# Table of maximum atomic spin moment and volume per atom for crystals that contain iron

I used CP2K with LDA to calculate the maximum atomic spin moment and volume per atom of 13 crystals that contain iron. The table collects the results. The mean atomic mass is listed for reference and follows from the formula alone. Calculations of this kind do not show whether all of these crystals can be made, and some of them exist only on paper.

| crystal | structure | mean atomic mass (u) | max. spin moment of an atom (μB) | volume per atom (Å³) |
|---|---|---|---|---|
| MnFeTeSe | Pmm2 | 79.34 | 2.29 | 18.96 |
| FeSe | Cmme | 67.41 | 1.64 | 17.64 |
| FeO | zinc blende | 35.92 | 3.65 | 11.26 |
| NaLa2FeO6 | R-3 | 45.26 | 2.42 | 11.67 |
| FeSe2 | P6_3/mmc | 71.26 | 2.04 | 17.89 |
| FeTe | NiAs type | 91.72 | 2.03 | 16.61 |
| Fe2TeSe | P4mm | 79.57 | 2.14 | 18.55 |
| Fe2Sb2PS | Pm | 69.71 | 0.69 | 15.87 |
| FeF3 | ReO3 type | 28.21 | 4.07 | 13.61 |
| NaY2FeO6 | R-3 | 35.26 | 2.43 | 10.98 |
| FeSi | P6/mmm | 41.97 | 1.21 | 12.35 |
| FeSn | P6/mmm | 87.28 | 1.99 | 16.77 |
| ZnFeO2 | P4/mmm | 38.31 | 3.70 | 9.44 |

In this table the largest volume per atom belongs to MnFeTeSe, with 18.96 Å³, and the smallest volume per atom to ZnFeO2, with 9.44 Å³. I find that a higher mean atomic mass usually goes with a larger volume per atom here. One deviation concerns FeTe and MnFeTeSe: with 91.72 u against 79.34 u, FeTe has the higher mean atomic mass, yet its volume per atom, 16.61 Å³, is smaller than the 18.96 Å³ of MnFeTeSe. A mean volume per atom of 10.84 Å³ is found for the 4 crystals that contain oxygen, against 16.47 Å³ for the remaining ones.